Calculated values of band gap, formation energy and mean nearest-neighbour distance for a set of crystals of space group Pm that contain sulfur

This table collects 10 crystals of space group Pm that contain sulfur. Their band gap, formation energy and mean nearest-neighbour distance were calculated with VASP 6.6.1 at the PBEsol level. The mean atomic mass is not a calculated result. It follows directly from the formula. Band gaps calculated with PBEsol are usually smaller than measured ones.

```
crystal,band gap (eV),mean atomic mass (u),formation energy (eV/atom),mean nearest-neighbour distance (Å)
K2S3N2O3,1.11,25,-0.527,1.71
Rb2S3N2O3,1.14,34,-0.539,1.75
Rb2Se2SN2O3,1.06,44,-0.476,1.77
Cs2S3N2O3,1.06,44,-0.567,1.79
Pt2Sn2Te2Se3S3,0.00,101,-0.362,2.51
Mg3Cd2Hg5TeSeS8,0.00,88,-0.573,2.51
Cd5HgS6,0.67,80,-0.544,2.53
Zn2Cd2Te3S,0.00,96,-0.384,2.57
Mg5ZnHg4Te6S4,0.00,94,-0.554,2.62
Pb6Te2Se3S,0.32,147,-0.475,3.05
```

On the whole, mean atomic mass and band gap move in opposite directions here: a higher mean atomic mass usually comes with a smaller band gap. One exception is Pb6Te2Se3S. Its mean atomic mass is higher than that of Mg3Cd2Hg5TeSeS8 (147 u against 88 u), yet its band gap is larger (0.32 eV against 0.00 eV). The 5 crystals that contain tellurium have a mean band gap of 0.06 eV. The others average 1.01 eV.